I calculated the ionisation energy, minimum direct gap and electron affinity of 13 films that contain sulfur with HSE06@PBE in GPAW 26.7.0, and the table below lists the results. The geometries come from an earlier relaxation with PBEsol.

| crystal | crystal structure | film | ionisation energy (eV) | minimum direct gap (eV) | electron affinity (eV) |
|---|---|---|---|---|---|
| CsKS(110) | half-Heusler | 10.9 Å | 3.9 | 2.718 | 1.231 |
| Li2S(110) | antifluorite | 4.0 Å | 5.9 | 4.334 | 1.621 |
| SrS(001) | rock salt | 17.9 Å | 5.3 | 3.480 | 1.786 |
| RbInS2(110) | I-42d | 5.2 Å | 5.6 | 3.655 | 1.923 |
| HfSO(001) | P2_13 | 11.3 Å | 5.7 | 3.353 | 2.428 |
| MgPbSeS(11-20) | R3m | 4.0 Å | 5.9 | 3.519 | 2.545 |
| CdPbSeS(11-20) | R3m | 4.1 Å | 5.6 | 2.942 | 3.034 |
| MgZn2S3(100) | I-4m2 | 7.7 Å | 7.0 | 3.860 | 3.184 |
| MgZnHgS3(11-20) | P3m1 | 7.9 Å | 6.7 | 2.861 | 3.868 |
| CdS(11-20) | NiAs type | 11.5 Å | 6.8 | 2.261 | 4.556 |
| SnS2(110) | I-42d | 12.2 Å | 7.2 | 2.582 | 4.657 |
| SnSeS(110) | Imma | 8.0 Å | 6.3 | 1.487 | 4.873 |
| ZrSnS4(110) | – | 8 Å, S at the surface | 6.8 | 1.879 | 4.906 |

As a rule, a higher ionisation energy goes with a larger electron affinity in this table. An exception I find is MgZn2S3(100), whose ionisation energy (7.0 eV) is higher than that of SnSeS(110) (6.3 eV) while its electron affinity (3.184 eV) is smaller than that of SnSeS(110) (4.873 eV). The 3 crystals that contain tin have a mean electron affinity of 4.812 eV, the others one of 2.618 eV.